The table below gives the calculated volume per atom and minimum optical phonon frequency of 17 crystals of space group Fm-3m, obtained with PBEsol in VASP.

| crystal | volume per atom (Å³) | min. optical phonon at Γ (cm⁻¹) |
|---|---|---|
| CaTi2GeO6 | 11.34 | −231.0 |
| Cs2YInBr6 | 39.91 | −30.7 |
| Ag2SnBr6 | 28.68 | −97.3 |
| Rb3Sb | 41.96 | 44.4 |
| K2SnF6 | 16.88 | −71.8 |
| Cs2NaScBr6 | 33.16 | 13.0 |
| ZrHfPb2O6 | 14.04 | −178.0 |
| Ba2VInO6 | 13.19 | 93.2 |
| Cs2NiF6 | 19.10 | 63.3 |
| TiTaSn2O6 | 12.51 | −116.1 |
| Ba2NbInO6 | 14.13 | −38.7 |
| Ba2LaPO6 | 13.74 | 116.1 |
| AlFe3 | 11.34 | 215.5 |
| Cs2InAgCl6 | 27.98 | 35.8 |
| TaInSn2O6 | 13.59 | −200.8 |
| Ca2FeH6 | 9.25 | 214.5 |
| Rb2PtH6 | 16.61 | 76.6 |

Rb3Sb has the largest volume per atom in the table (41.96 Å³), and Ca2FeH6 the smallest volume per atom (9.25 Å³). The values give no clear sign that volume per atom and minimum optical phonon frequency are connected in this set. Although their volumes per atom are close, at 13.74 Å³ for Ba2LaPO6 and 13.59 Å³ for TaInSn2O6, the minimum optical phonon frequencies differ clearly: 116.1 cm⁻¹ against −200.8 cm⁻¹.

Where a phonon frequency in the table is negative, it should be read as imaginary, so the structure is not stable in this form.